### Table of density of states near the Fermi level and maximum atomic spin moment for point defects in crystals that contain copper

The table lists the density of states near the Fermi level and maximum atomic spin moment of 9 point defects in crystals that contain copper, all calculated with WC in SIESTA 5.4.2. No relaxation was performed at this stage. The structures had already been relaxed with PBEsol.

```
crystal     crystal structure                        defect  DOS within 0.4 eV of the Fermi level (states/eV per atom)  max. spin moment of an atom (μB)
Mg2ZnCuO4               P-6m2  Zn vacancy, cell of 31 atoms                                                      0.246                               0.5
Cu3AsSe4                I-42m    Mn-doped, cell of 32 atoms                                                      0.415                               3.8
NiCu3              Cu3Au type                      4.17% Mn                                                      0.497                               3.4
AlFeCu3Pd3              P-4m2                      8.33% Ga                                                      0.610                               3.2
CoCu5                    R-3m  Co vacancy, cell of 23 atoms                                                      0.702                               1.5
Co4Cu3                   P3m1                      12.5% Ni                                                      0.769                               1.6
Fe2Co3Cu3               P-4m2                      8.33% Ni                                                      0.773                               2.7
Co5Cu                   P-62m                        25% Ni                                                      0.878                               1.6
CoNiCu                   P3m1                        25% Li                                                      1.034                               1.6
```

Of the crystals in the table, CoNiCu with 25% Li has the highest density of states near the Fermi level, at 1.034 states/eV per atom, and the Zn vacancy in Mg2ZnCuO4 the lowest, at 0.246 states/eV per atom. No clear relation between the maximum atomic spin moment and the density of states near the Fermi level appears in this table. A mean density of states near the Fermi level of 0.831 states/eV per atom is found for the 5 crystals that contain cobalt, and of 0.442 states/eV per atom for the rest.